Computed distance to the site's neighbours and maximum gap near the Fermi level of point defects in crystals that contain indium

Each row of the table is one of 16 point defects in crystals that contain indium, and the columns give the distance to the site's neighbours and maximum gap near the Fermi level. All values come from calculations with PBE, run in Quantum ESPRESSO.

```
crystal     crystal structure                      defect  mean distance to neighbours (Å)  max. gap near the Fermi level (eV)
LaInO3                   Pnma                     4.17% P                           2.6474                               1.170
Sc4InN5                  C2/m  Se-doped, cell of 30 atoms                           2.5457                               0.684
ScAl2InN4                  Pm  Ge-doped, cell of 32 atoms                           2.4472                               0.752
Ga3InP4                 P-43m                    12.5% Si                           2.4458                               0.424
YScInN3                  Imm2  Ge-doped, cell of 30 atoms                           2.3813                               0.783
Sc2AlIn2N5               Imm2                       10% O                           2.3794                               0.622
AlGaIn2O6                  R3  Hg-doped, cell of 40 atoms                           2.2861                               1.073
Sc5In2N7                 R-3m                    6.67% Ti                           2.1761                               0.602
InBF4                    Pnma  Se-doped, cell of 24 atoms                           2.1734                               1.887
Sc2InN3                 P-3m1  Al-doped, cell of 36 atoms                           2.1596                               0.530
Ga2InN3                P6_3mc  Fe-doped, cell of 36 atoms                           2.0161                               0.361
Al2InN3                  P3m1  Ga-doped, cell of 36 atoms                           2.0118                               0.576
InHF2                  P4/mmm  Zr-doped, cell of 32 atoms                           1.9854                               1.593
Ga3InN4                  P3m1  Si-doped, cell of 32 atoms                           1.8251                               0.380
YGa6InN8                P-42m  Si-doped, cell of 32 atoms                           1.8081                               1.135
InGaZnO4                  R3m                      25% Si                           1.7773                               1.159
```

Se-doped InBF4 has the largest maximum gap near the Fermi level in this set, 1.887 eV, while Fe-doped Ga2InN3 has the smallest, 0.361 eV. In this table, the maximum gap near the Fermi level and the distance to the site's neighbours show no clear relation to each other. For the 10 crystals in the table that contain nitrogen, the maximum gap near the Fermi level averages 0.642 eV, while the remaining crystals average 1.218 eV.